Table of elastic constant C44 and volume per atom for crystals that contain cadmium

Listed here are 11 crystals that contain cadmium with their elastic constant C44 and volume per atom. The values come from calculations with PBEsol, run in the unnamed plane-wave code. Unlike the other columns, the mean atomic mass requires no calculation beyond the formula.

```
crystal     structure  C44 (GPa)  volume per atom (Å³)  mean atomic mass (u)
Mg2ZnCdO4       P-4m2      52.44                  12.8                 36.30
Mg2ZnCdO4      P4/mmm      87.40                  10.6                 36.30
Mg4CdSe2S3        R3m      14.64                  24.4                 46.38
Ca2CdSe2F2      P-4m2      28.12                  19.5                 55.50
Zn2CdS3        P6_3mc      21.85                  20.9                 56.56
Li2CdAg         F-43m      32.18                  16.8                 58.54
HfCdO3            R3c      79.04                  12.7                 67.78
Zn2Cd4SeS5       P3m1      16.60                  23.3                 68.31
Cd2TeSe          P3m1      11.77                  31.1                107.85
CdPbAs2         I-42d      26.02                  29.5                117.36
CdAu2GeTe4      I-42m      21.80                  30.9                136.17
```

Between Cd2TeSe, at 11.77 GPa, and Mg2ZnCdO4 (P4/mmm), at 87.40 GPa, lie all other elastic constants C44 of the table. In most cases, a crystal whose volume per atom is larger has a lower elastic constant C44. CdPbAs2 runs against this tendency: its volume per atom of 29.5 Å³ is larger than that of Zn2Cd4SeS5 (23.3 Å³), yet its elastic constant C44, 26.02 GPa, is higher than the 16.60 GPa of Zn2Cd4SeS5. Among the 3 crystals that contain oxygen, the elastic constant C44 averages 72.96 GPa. The remaining crystals average 21.62 GPa.